Data set: crystals that contain lanthanum and their band gaps

Below are 10 crystals that contain lanthanum. Their band gaps were computed at the revPBE level with VASP 6.6.1. All crystal structures had been optimized with PBEsol before the calculations. The mean atomic masses require no calculation. They are taken from the formulas.

```
crystal    structure  mean atomic mass (u)  band gap (eV)
LaAlSi2O7         C2                  30.4           4.85
LaScSi2O7         C2                  32.0           4.84
LaLuSi2O7         C2                  43.8           4.94
LaNbO4         P-4m2                  49.3           1.42
LaMn2Si2      I4/mmm                  61.0           0.00
LaTaO4        P2_1/c                  64.0           3.53
LaMnSi        P4/nmm                  74.0           0.00
LaFeSi        P4/nmm                  74.3           0.00
LaYCu2Sb4       P4mm                 105.2           0.00
LaMnAu2       P4/mmm                 146.9           0.00
```

Consider only the 5 crystals that contain oxygen. Their mean band gap comes to 3.92 eV. The remaining crystals give a mean of 0.00 eV. Compare any two crystals in the table. In most cases, the one with the larger band gap has the lower mean atomic mass. An exception to the trend: LaLuSi2O7 has a larger band gap than LaAlSi2O7 (4.94 eV against 4.85 eV), but a higher mean atomic mass (43.8 u against 30.4 u).

Band gaps calculated with revPBE are usually smaller than measured ones.